Table of density and elastic constant C11 for crystals of three elements

The table below lists density and elastic constant C11 for 13 crystals of three elements. These are calculated values, obtained with SevenNet-0 using SevenNet.

```
crystal      structure  density (g/cm³)  C11 (GPa)
TiNbN2           P-6m2             6.68     520.52
ZrWN2             P3m1            11.40     428.12
Ta5NbN6            P-6            12.91     353.17
YGa3N4           Pm-3m             6.44     328.26
YSc4N5            R-3m             4.62     323.65
CuIrO3            R-3c             9.40     312.53
YAlO3              R-3             4.69     276.17
VIrO3              R3c             8.98     267.25
TaSi3Ge4         P-43m             5.03     108.99
InBP2             P3m1             4.44      90.84
AlAuSe2            R3m             5.93      87.10
KInCu     half-Heusler             4.06      24.85
Cs2SiF6          Fm-3m             3.64      18.42
```

Ta5NbN6 has the highest density, at 12.91 g/cm³, while Cs2SiF6 has the lowest, at 3.64 g/cm³. The density and the elastic constant C11 broadly move together here. A higher density usually means a higher elastic constant C11, though not in every case. VIrO3 and YSc4N5 are a case where the trend breaks. Although VIrO3 has the higher density, at 8.98 g/cm³ versus 4.62 g/cm³, its elastic constant C11 is lower, at 267.25 GPa versus 323.65 GPa. Splitting the table helps here: the 5 crystals that contain nitrogen average 8.41 g/cm³ in density, the others 5.77 g/cm³.